For 12 point defects in crystals that contain silicon, the table gives distance to the site's neighbours and substitution energy. The values come from PBEsol calculations that I run in GPAW 26.7.0.

| crystal | crystal structure | defect | mean distance to neighbours (Å) | substitution energy (eV) |
|---|---|---|---|---|
| Si3N4 | I-43d | C-doped, cell of 28 atoms | 1.8252 | 3.31 |
| Ta5Si3 | I4/mcm | Sb-doped, cell of 32 atoms | 2.6963 | 3.12 |
| SiGe | P6_3mc | In-doped, cell of 32 atoms | 2.5259 | 0.89 |
| Si4Ge3C | R3m | Sb-doped, +3% biaxial strain in the (111) plane, cell of 32 atoms | 2.3053 | 0.68 |
| SiSn | P3m1 | Bi-doped, cell of 24 atoms | 2.8709 | 0.59 |
| Si3Ge2Sn | P3m1 | As-doped, cell of 36 atoms | 2.5402 | 0.52 |
| Si3Ge5Sn3C | P3m1 | P-doped, cell of 36 atoms | 2.4305 | 0.52 |
| SiGe5 | P3m1 | P-doped, cell of 36 atoms | 2.4298 | 0.37 |
| SiGe5Sn2 | P3m1 | In-doped, cell of 32 atoms | 2.5702 | 0.30 |
| Si3Ge2SnC2 | Pmm2 | Sb-doped, +3% biaxial strain in the (001) plane, cell of 32 atoms | 2.6144 | 0.06 |
| SiGe7 | R3 | In-doped, cell of 32 atoms | 2.6723 | -0.07 |
| Si6SnC | P1 | Al-doped, cell of 32 atoms | 2.5128 | -0.34 |

C-doped Si3N4 has the highest substitution energy in the table, 3.31 eV, and Al-doped Si6SnC the lowest, -0.34 eV. I see no clear relation between the distance to the site's neighbours and the substitution energy in this table. Of the crystals in the table, 8 contain germanium. Their mean substitution energy is 0.41 eV, against 1.67 eV for the others. Sb-doped Ta5Si3 has a substitution energy of 3.12 eV and In-doped SiGe7 one of -0.07 eV, although their distance to the site's neighbours is almost the same (2.6963 Å and 2.6723 Å). All defects here are neutral. Their energies assume that atoms are exchanged with the pure elements.